For 16 crystals that contain caesium, the band gap and volume per atom were obtained from LDA calculations in CP2K and are collected in the following table. The values of the mean atomic mass follow from the formula of each crystal and are not computed quantities. As is common for LDA, the calculated volumes tend to be slightly too small and the densities slightly too high.

| crystal | structure | band gap (eV) | mean atomic mass (u) | volume per atom (Å³) |
|---|---|---|---|---|
| CsAg2SbTe4 | I-42m | 0.0 | 122.6 | 35.21 |
| CsKCa2Sb2 | Pmmm | 0.0 | 82.6 | 42.32 |
| CsRbSnI6 | I-4m2 | 0.0 | 122.1 | 40.28 |
| CsKInAgBr6 | F-43m | 0.0 | 87.4 | 30.98 |
| CsLaSi4 | C222_1 | 0.0 | 64.0 | 23.48 |
| CsKCa2As2 | Pmmm | 0.0 | 67.0 | 35.79 |
| Cs2SnI6 | Fm-3m | 0.0 | 127.3 | 40.70 |
| Cs2In2Br3Cl3 | Fmm2 | 0.5 | 84.2 | 32.72 |
| CsPbBr3 | cubic perovskite | 1.3 | 116.0 | 38.12 |
| Cs2SnCl6 | Fm-3m | 2.2 | 66.4 | 27.98 |
| Cs2NaLaBr2Cl4 | P4/mmm | 2.6 | 72.9 | 34.12 |
| CsRbScTlCl6 | F-43m | 3.0 | 68.0 | 30.65 |
| Cs2LaAgCl6 | Fm-3m | 3.3 | 72.5 | 30.36 |
| CsI | CsCl type | 3.9 | 129.9 | 43.37 |
| CsBr | rock salt | 4.4 | 106.4 | 44.06 |
| Cs2NaLaBr2Cl4 | I4/mmm | 4.7 | 72.9 | 32.27 |

No consistent trend linking the band gap to the mean atomic mass can be identified from the values listed. Averaged over the 3 crystals that contain potassium, the band gap is 0.0 eV. For the rest of the table, the average is 2.0 eV. A similar mean atomic mass does not imply a similar band gap, as shown by CsKCa2As2 (67.0 u, 0.0 eV) and CsRbScTlCl6 (68.0 u, 3.0 eV).